For 12 crystals of space group C2/m, the maximum zone-centre phonon frequency without LO shift, Poisson's ratio, volume per atom and Young's modulus were computed with PBEsol in the unnamed plane-wave code, and the results appear in the table.

```json
[
  {"crystal": "Tl2CuAuO2", "max. phonon at Γ, no LO shift (cm⁻¹)": 621, "Poisson's ratio": 0.405, "volume per atom (Å³)": 21.269, "Young's modulus (GPa)": 11.8},
  {"crystal": "Cd2Ag3BiO6", "max. phonon at Γ, no LO shift (cm⁻¹)": 556, "Poisson's ratio": 0.401, "volume per atom (Å³)": 15.533, "Young's modulus (GPa)": 60.3},
  {"crystal": "BaW2S6", "max. phonon at Γ, no LO shift (cm⁻¹)": 417, "Poisson's ratio": 0.332, "volume per atom (Å³)": 24.293, "Young's modulus (GPa)": 49.1},
  {"crystal": "Mg2V2O7", "max. phonon at Γ, no LO shift (cm⁻¹)": 911, "Poisson's ratio": 0.327, "volume per atom (Å³)": 12.044, "Young's modulus (GPa)": 114.9},
  {"crystal": "BaW2O6", "max. phonon at Γ, no LO shift (cm⁻¹)": 754, "Poisson's ratio": 0.322, "volume per atom (Å³)": 14.907, "Young's modulus (GPa)": 111.5},
  {"crystal": "Ti3Pb2O8", "max. phonon at Γ, no LO shift (cm⁻¹)": 662, "Poisson's ratio": 0.313, "volume per atom (Å³)": 13.522, "Young's modulus (GPa)": 106.5},
  {"crystal": "NbW4Mo", "max. phonon at Γ, no LO shift (cm⁻¹)": 272, "Poisson's ratio": 0.291, "volume per atom (Å³)": 15.871, "Young's modulus (GPa)": 368.4},
  {"crystal": "ScInN2", "max. phonon at Γ, no LO shift (cm⁻¹)": 583, "Poisson's ratio": 0.253, "volume per atom (Å³)": 11.872, "Young's modulus (GPa)": 288.4},
  {"crystal": "Ti2CrN3", "max. phonon at Γ, no LO shift (cm⁻¹)": 632, "Poisson's ratio": 0.243, "volume per atom (Å³)": 8.946, "Young's modulus (GPa)": 455.6},
  {"crystal": "LiAsSe2", "max. phonon at Γ, no LO shift (cm⁻¹)": 263, "Poisson's ratio": 0.238, "volume per atom (Å³)": 20.540, "Young's modulus (GPa)": 47.1},
  {"crystal": "Ba2SrCaCu4Bi4", "max. phonon at Γ, no LO shift (cm⁻¹)": 166, "Poisson's ratio": 0.237, "volume per atom (Å³)": 27.345, "Young's modulus (GPa)": 72.6},
  {"crystal": "Ru3OsSb8", "max. phonon at Γ, no LO shift (cm⁻¹)": 245, "Poisson's ratio": 0.233, "volume per atom (Å³)": 21.082, "Young's modulus (GPa)": 214.6}
]
```

- Broadly, the crystals with the higher maximum zone-centre phonon frequencies without LO shift were those with the smaller volumes per atom.
- The tendency did not hold for Tl2CuAuO2 and NbW4Mo. Although Tl2CuAuO2 had the higher maximum zone-centre phonon frequency without LO shift, 621 cm⁻¹ against 272 cm⁻¹, its volume per atom was larger (21.269 Å³ against 15.871 Å³).
- The comparison of BaW2O6 with ScInN2 turned up a further case. The maximum zone-centre phonon frequency without LO shift of BaW2O6 was higher (754 cm⁻¹ versus 583 cm⁻¹), and yet the volume per atom of BaW2O6 was larger (14.907 Å³ versus 11.872 Å³).